This file covers 7 point defects in crystals that contain magnesium. Their distance to the site's neighbours and change in volume per atom are results of calculations with PBE in GPAW, not measured values.

| crystal | crystal structure | defect | mean distance to neighbours (Å) | change in volume (%) |
|---|---|---|---|---|
| MgAl3B8 | P6/mmm | 12.5% C | 1.747 | 3.21 |
| ScAlMgO4 | R3m | Sn-doped, +0.5% biaxial strain in the (0001) plane, cell of 28 atoms | 2.093 | 2.95 |
| MgO | rock salt | 12.5% F | 2.238 | 6.40 |
| Mg2Zn3CdS6 | P3m1 | 5.56% P | 2.363 | 0.20 |
| Mg2ZnSi2GeP6 | Cm | 16.7% S | 2.411 | 0.29 |
| MgZn3S4 | Pmm2 | 25% P, +3% biaxial strain in the (001) plane | 2.479 | 1.93 |
| KMgAs | Pmmn | Li-doped, −3% biaxial strain in the (100) plane, cell of 24 atoms | 2.738 | -0.13 |

Across the table, the distance to the site's neighbours mostly falls as the change in volume per atom rises, though not in every case. The tendency does not hold for MgZn3S4 with 25% P and Mg2Zn3CdS6 with 5.56% P. Although the change in volume per atom of MgZn3S4 with 25% P is larger (1.93 % compared with 0.20 %), its distance to the site's neighbours, 2.479 Å, is larger than that of Mg2Zn3CdS6 with 5.56% P, 2.363 Å. For the 3 crystals that contain zinc, the change in volume per atom averages 0.81 %. The other crystals average 3.11 %.